The table below lists the mean nearest-neighbour distance, density and formation energy of 13 crystals that contain aluminium, as calculated with PBEsol in VASP. The mean atomic mass in the table is not a result of the calculations. It follows directly from the chemical formula.

| crystal | structure | mean nearest-neighbour distance (Å) | density (g/cm³) | formation energy (eV/atom) | mean atomic mass (u) |
|---|---|---|---|---|---|
| Al5P3N2 | Imm2 | 2.08 | 2.7 | −0.7404 | 26 |
| YScAl2O6 | P-3m1 | 1.92 | 4.3 | −3.3503 | 28 |
| CaAlInO4 | R3m | 2.00 | 4.6 | −2.4801 | 35 |
| LiAlPBr | P6_3mc | 2.37 | 2.5 | −0.2109 | 36 |
| LuYAl2O6 | P2_1/c | 1.85 | 5.8 | −3.1759 | 41 |
| La2ScAlO6 | I4/m | 2.03 | 6.2 | −3.5231 | 45 |
| Al3In2As5 | Imm2 | 2.49 | 4.6 | −0.3281 | 69 |
| Y2AlAs3 | P-6m2 | 2.80 | 5.3 | −0.9344 | 72 |
| AlGaIn2As4 | R3m | 2.51 | 5.1 | −0.2578 | 78 |
| Hf2Al3Ni | R-3m | 2.67 | 8.6 | −0.5387 | 83 |
| Al3InSb4 | Pm-3m | 2.90 | 5.8 | 0.0542 | 85 |
| AlIn2Sb2P | Imm2 | 2.62 | 5.0 | −0.1186 | 89 |
| ZnAlW2 | P4/mmm | 2.67 | 12.8 | 0.2162 | 115 |

The density ranges from 2.5 g/cm³ for LiAlPBr to 12.8 g/cm³ for ZnAlW2. A general tendency may be observed here: the higher the density, the higher, as a rule, the mean atomic mass.

The tendency does not hold in every case. Compare La2ScAlO6 and AlIn2Sb2P: the former has the higher density (6.2 g/cm³ against 5.0 g/cm³), but its mean atomic mass is lower (45 u against 89 u). One might expect AlIn2Sb2P, with its heavier atoms, to be the denser of the two. It is not, because each atom takes up more room: 29.350 Å³ as against 11.851 Å³ for La2ScAlO6. As density equals mean atomic mass divided by volume per atom, this is the whole explanation. For the 3 crystals that contain phosphorus, the mean density amounts to 3.4 g/cm³, compared with 6.3 g/cm³ for the remainder of the table.